This entry records mean nearest-neighbour distance, electron affinity, minimum direct gap and ionisation energy of 16 single layers. The values were calculated with optB88-vdW, using CP2K 2026.2.

\begin{tabular}{lrrrr}
\hline
crystal & mean nearest-neighbour distance (Å) & electron affinity (eV) & minimum direct gap (eV) & ionisation energy (eV) \\
\hline
Ti2CO2 & 1.880 & 6.0 & 1.15 & 7.12 \\
WMoBr4O4 & 2.063 & 6.2 & 0.82 & 6.93 \\
ZrNCl & 2.352 & 5.1 & 2.15 & 7.02 \\
MoS2 & 2.432 & 4.5 & 1.66 & 6.13 \\
HfTiS4 & 2.468 & 6.0 & 0.50 & 6.45 \\
Zr2PtSnS8 & 2.489 & 5.7 & 0.91 & 6.56 \\
GeSnS4 & 2.495 & 5.8 & 1.13 & 6.74 \\
Ge2SeS & 2.503 & 3.5 & 1.67 & 5.14 \\
PtSe2 & 2.542 & 4.5 & 1.52 & 5.83 \\
ZrS2 & 2.577 & 5.6 & 1.70 & 6.77 \\
BiSb3S6 & 2.680 & 5.6 & 1.29 & 6.46 \\
HfSe2 & 2.681 & 5.1 & 1.51 & 5.86 \\
BiSb3Se6 & 2.856 & 5.2 & 1.04 & 5.93 \\
BiSbBr6 & 2.883 & 4.7 & 2.71 & 7.26 \\
BiSbTe2Se & 3.070 & 4.7 & 1.11 & 5.45 \\
PbBr2 & 3.094 & 4.5 & 3.32 & 7.49 \\
\hline
\end{tabular}

The largest minimum direct gap was found for PbBr2, at 3.32 eV. The smallest minimum direct gap was that of HfTiS4, at 0.50 eV. Where the minimum direct gap was larger, the electron affinity was mostly smaller. ZrS2 and BiSbTe2Se did not fit the tendency. ZrS2 had the larger minimum direct gap, 1.70 eV against 1.11 eV, and still the larger electron affinity, 5.6 eV against 4.7 eV. The tendency also failed for ZrNCl compared with PtSe2: the minimum direct gap was 2.15 eV for ZrNCl and 1.52 eV for PtSe2, so ZrNCl had the larger minimum direct gap, but the electron affinity of ZrNCl (5.1 eV) was larger than that of PtSe2 (4.5 eV). The 3 crystals that contain bromine had a mean minimum direct gap of 2.28 eV, the others one of 1.33 eV. Although Ge2SeS and ZrS2 were close in minimum direct gap (1.67 eV, 1.70 eV), their electron affinity was not: 3.5 eV for Ge2SeS, 5.6 eV for ZrS2.